Below are the calculated mean nearest-neighbour distance and surface energy of 18 films with (110) faces that contain oxygen. The calculations used PET-OMat-S as implemented in UPET.

| crystal | crystal structure | film | mean nearest-neighbour distance (Å) | surface energy (J/m²) |
|---|---|---|---|---|
| Ba2YTaO6(110) | Fm-3m | 12.0 Å | 2.171 | 1.205 |
| CdO(110) | zinc blende | 7.3 Å | 2.157 | 0.710 |
| MnO(110) | rock salt | 9.4 Å | 2.157 | 1.350 |
| Ba2CaOsO6(110) | Fm-3m | 9.0 Å | 2.147 | 0.911 |
| MnNiO2(110) | P4/mmm | 6.5 Å | 2.143 | 0.628 |
| SnPbO3(110) | Cmcm | 9.3 Å | 2.116 | 0.668 |
| In2O3(110) | C2/m | 12.7 Å | 2.076 | 1.125 |
| ZnO(110) | rock salt | 9.2 Å | 2.066 | 1.359 |
| HfSnO4(110) | I4_1md | 7.3 Å | 2.018 | 1.187 |
| TaCrO4(110) | I4_1md | 9.3 Å | 1.928 | 1.165 |
| TiTaO4(110) | I4_1md | 7.1 Å | 1.915 | 0.841 |
| TaAlO4(110) | C2/m | 3.6 Å | 1.853 | 0.743 |
| BiVO4(110) | I4_1/amd | 5.2 Å | 1.827 | 0.411 |
| LuVO4(110) | I4_1/amd | 7.4 Å | 1.821 | 0.769 |
| Ge2N2O(110) | Cmc2_1 | 9.8 Å | 1.791 | 1.306 |
| MgV2O6(110) | C2/m | 13.0 Å | 1.756 | 0.524 |
| HfSiO4(110) | I4_1/amd | 4.6 Å | 1.734 | 1.209 |
| SiGeO4(110) | C222_1 | 5.1 Å | 1.669 | 0.567 |

Within this set, there is no evident tendency linking mean nearest-neighbour distance with surface energy. The surface energy ranges from 0.411 J/m² for BiVO4(110) to 1.359 J/m² for ZnO(110).